Values of ionisation energy and mean nearest-neighbour distance for 18 films that contain antimony are given below. They were calculated with VASP 6.6.1 at the PBEsol level.

```
crystal,crystal structure,film,ionisation energy (eV),mean nearest-neighbour distance (Å)
Al2InSb3(010),Imm2,20.0 Å,4.71,2.688
Al4GaSb5(100),Imm2,8.7 Å,4.81,2.654
Al5Sb4As(11-20),R3m,8.6 Å,4.97,2.597
Al2Ga3SbAs4(11-20),R3m,8.2 Å,5.00,2.465
Ga3Sb2As(010),Imm2,19.0 Å,4.54,2.518
Ga3SbAsP(010),Imm2,8.1 Å,4.66,2.429
In2SbAs(11-20),P3m1,4.4 Å,5.15,2.638
GaBSbAs(11-20),R3m,3.8 Å,5.15,2.156
CaZn2Sb2(11-20),P-3m1,6.6 Å,4.04,2.740
Ga2InSb2P(100),I-4m2,4.3 Å,4.54,2.493
GaInBiSb(11-20),R3m,9.1 Å,4.35,2.731
Ga3Sb2P(100),Imm2,4.2 Å,5.03,2.408
AlIn2Sb2P(11-20),P3m1,6.5 Å,5.00,2.606
BSbO4(100),I-4,4.8 Å,6.34,1.503
BSb(110),zinc blende,7.4 Å,4.75,2.227
Na2Mg2SbAs(110),Pmma,6.7 Å,4.28,2.776
BaSbBr(010),Fdd2,12.8 Å,3.47,2.991
Zn2Si2BiSb2As(11-20),–,"8 Å, Bi at the surface",4.43,2.467
```

In most cases, the crystal with the higher ionisation energy has the smaller mean nearest-neighbour distance. Compare In2SbAs(11-20) with Ga3SbAsP(010). The ionisation energy is 5.15 eV for In2SbAs(11-20) and 4.66 eV for Ga3SbAsP(010). The mean nearest-neighbour distance is 2.638 Å for In2SbAs(11-20) and 2.429 Å for Ga3SbAsP(010), so In2SbAs(11-20) has the larger mean nearest-neighbour distance despite its higher ionisation energy. Splitting the table, the 3 crystals that contain boron average 5.41 eV in ionisation energy. The others average 4.60 eV.